# Calculated distance to the site's neighbours and change in volume per atom of point defects in crystals that contain oxygen

The table below collects the distance to the site's neighbours and change in volume per atom for 9 point defects in crystals that contain oxygen. Every value comes from a MACE-MPA-0 calculation carried out in MACE 0.3.16.

<table>
<tr><th>crystal</th><th>crystal structure</th><th>defect</th><th>mean distance to neighbours (Å)</th><th>change in volume (%)</th></tr>
<tr><td>La6In2CO</td><td>P4/mmm</td><td>16.7% Ba</td><td>2.6855</td><td>4.5</td></tr>
<tr><td>ZnAl2O4</td><td>spinel</td><td>P-doped, cell of 28 atoms</td><td>2.2290</td><td>4.7</td></tr>
<tr><td>ZrO2</td><td>Pca2_1</td><td>Hf-doped, cell of 24 atoms</td><td>2.1645</td><td>-0.6</td></tr>
<tr><td>Mg2Zn3CdO6</td><td>P3m1</td><td>8.33% Ga</td><td>2.0708</td><td>0.4</td></tr>
<tr><td>ZrHfS3O</td><td>Amm2</td><td>N-doped, cell of 24 atoms</td><td>2.0650</td><td>0.5</td></tr>
<tr><td>TiO2</td><td>P4_2/mnm</td><td>12.5% Ta, −1% biaxial strain in the (001) plane</td><td>1.9889</td><td>1.5</td></tr>
<tr><td>GaPbBO4</td><td>Pnma</td><td>Ge-doped, cell of 28 atoms</td><td>1.9590</td><td>-1.0</td></tr>
<tr><td>SiGeO4</td><td>Pmmm</td><td>Al-doped, cell of 36 atoms</td><td>1.8808</td><td>-0.9</td></tr>
<tr><td>ZrHf3O8</td><td>Pmm2</td><td>Si-doped, cell of 24 atoms</td><td>1.6923</td><td>-2.0</td></tr>
</table>

The distance to the site's neighbours is largest for La6In2CO with 16.7% Ba, with 2.6855 Å, and smallest for Si-doped ZrHf3O8, with 1.6923 Å. In general, the change in volume per atom follows the distance to the site's neighbours: where the distance to the site's neighbours is larger, the change in volume per atom is usually larger too. An example that runs the other way is Hf-doped ZrO2, whose distance to the site's neighbours of 2.1645 Å is larger than the 1.9889 Å of TiO2 with 12.5% Ta, while its change in volume per atom, -0.6 %, is smaller than the 1.5 % found for TiO2 with 12.5% Ta.